**Computed substitution energy and change in volume per atom of point defects in crystals that contain germanium**

Calculations with PBEsol in VASP gave the substitution energy and change in volume per atom for 12 point defects in crystals that contain germanium, which are tabulated below.

```
crystal     crystal structure                      defect  substitution energy (eV)  change in volume (%)
Si3GeO8                  Cmmm   F-doped, cell of 24 atoms                     2.734                 3.652
ZnGeCS             I2_12_12_1   I-doped, cell of 32 atoms                     2.157                 2.990
HfGe5N8                   I-4  Sb-doped, cell of 28 atoms                     2.206                 2.707
Si8Ge3Sn                 P3m1  Sb-doped, cell of 36 atoms                     0.824                 1.890
SiGe4Sn3                   Cm  Bi-doped, cell of 32 atoms                     0.590                 0.967
ZnCu2GeTe4              I-42m  In-doped, cell of 32 atoms                    -0.581                 0.857
SiGe              zinc blende  Ga-doped, cell of 32 atoms                     0.134                 0.335
SiGe5N8                  R-3m  Al-doped, cell of 28 atoms                    -0.820                 0.207
Si5Ge                    C2/m  Ga-doped, cell of 36 atoms                     0.414                -0.063
Si3GeSn                    Cm  Sb-doped, cell of 30 atoms                     0.630                -0.102
SiGe2SnO8                C2/m  Ga-doped, cell of 48 atoms                     0.617                -1.081
Zr3GeO8                 I-42m   V-doped, cell of 24 atoms                     4.919                -3.169
```

The values gave no indication of a clear link between the substitution energy and the change in volume per atom. The highest substitution energy in the table was found for V-doped Zr3GeO8, at 4.919 eV, and the lowest for Al-doped SiGe5N8, at -0.820 eV. Grouping the crystals showed a mean substitution energy of 2.757 eV for the 3 that contain oxygen, against 0.617 eV for all others.

The defects considered carried no charge, and their energies were given relative to the pure elements with which atoms were exchanged.